### Table of mean nearest-neighbour distance, Young's modulus and bulk modulus: crystals of three elements

For this sheet I ran PBE calculations in GPAW on 6 crystals of three elements. The table gives the resulting mean nearest-neighbour distance, Young's modulus and bulk modulus.

```
crystal,structure,mean nearest-neighbour distance (Å),Young's modulus (GPa),bulk modulus (GPa)
KNa3Se2,P-4m2,3.05,24,21.31
In4As3P,P-43m,2.63,67,52.18
TaNbSi,P3m1,2.56,105,160.88
Al2InAs3,P3m1,2.51,86,60.83
Si6SnPb,R3m,2.47,102,65.40
Y2MgB6,R-3m,2.09,306,156.89
```

In most cases, the crystal with the higher Young's modulus has the smaller mean nearest-neighbour distance. One counterexample is TaNbSi compared with Al2InAs3. Its Young's modulus is higher (105 GPa versus 86 GPa), while its mean nearest-neighbour distance is larger (2.56 Å versus 2.51 Å). Among these crystals, the mean nearest-neighbour distance of KNa3Se2 is largest, at 3.05 Å, while that of Y2MgB6 is smallest, at 2.09 Å.